### Longitudinal speed of sound and bulk modulus calculated for crystals of space group C2/m that contain oxygen

The longitudinal speed of sound and bulk modulus of 18 crystals of space group C2/m that contain oxygen are listed in the table below. All values were calculated at the MACE-MPA-0 level with MACE.

```
crystal      longitudinal speed of sound (km/s)  bulk modulus (GPa)
Si3GeO8                                    10.4               261.1
TaNb3O8                                     7.0               229.4
MgZn6O7                                     6.6               176.3
Al2Ga2SiO8                                  8.3               172.8
Ca2PtRhO6                                   5.8               143.2
YScSi2O7                                    7.8               139.9
YAl3O6                                      7.9               137.9
LaY5Nb2O14                                  6.4               132.9
Sc2InCu3O6                                  5.9               126.0
GaInO3                                      5.7               124.0
Ca10ZnCdO12                                 6.9               106.6
Li2GaInO4                                   5.7                97.3
Li3V2SbO6                                   5.7                96.2
V2Cd2O7                                     5.1                81.0
LaNbSn2O6                                   4.7                80.4
In4PIO4                                     4.0                65.6
MgCdSe2O8                                   4.7                53.2
LiPbIO                                      2.2                17.9
```

In most cases, the bulk modulus is higher where the longitudinal speed of sound is higher. An exception is found for YAl3O6 and MgZn6O7. The longitudinal speed of sound of YAl3O6 is higher (7.9 km/s against 6.6 km/s), yet its bulk modulus is lower (137.9 GPa against 176.3 GPa).